## Band gaps calculated for crystals of space group Pmc2_1

For 9 crystals of space group Pmc2_1, the band gaps were calculated with LDA, using Quantum ESPRESSO 7.5. The results are given in the table below. Structural relaxation was done in advance with rev-vdW-DF2, and these calculations start from the relaxed structures. The mean atomic mass is taken from the formula of each crystal and was not calculated.

\begin{tabular}{lrr}
\hline
crystal & mean atomic mass (u) & band gap (eV) \\
\hline
PbSnS2 & 98 & 0.8 \\
Ge2SeS & 64 & 0.8 \\
Sn2PI & 99 & 0.0 \\
GeSnTe2 & 112 & 0.0 \\
WMoO6 & 47 & 1.3 \\
WO2F2 & 51 & 2.1 \\
GePbS2 & 86 & 1.0 \\
Ge4Se3S & 70 & 0.7 \\
GeSnSe2 & 87 & 0.5 \\
\hline
\end{tabular}

Splitting the table by whether the crystals contain tin gives 4 crystals with a mean band gap of 0.3 eV, and a mean of 1.2 eV for the rest. In most cases, a higher mean atomic mass goes together with a smaller band gap. Compare PbSnS2 and Ge4Se3S: the mean atomic mass is higher for PbSnS2 (98 u as opposed to 70 u), yet the band gap of PbSnS2 is larger, at 0.8 eV against 0.7 eV.

As a rule, the band gaps obtained with LDA are somewhat smaller than those found by measurement.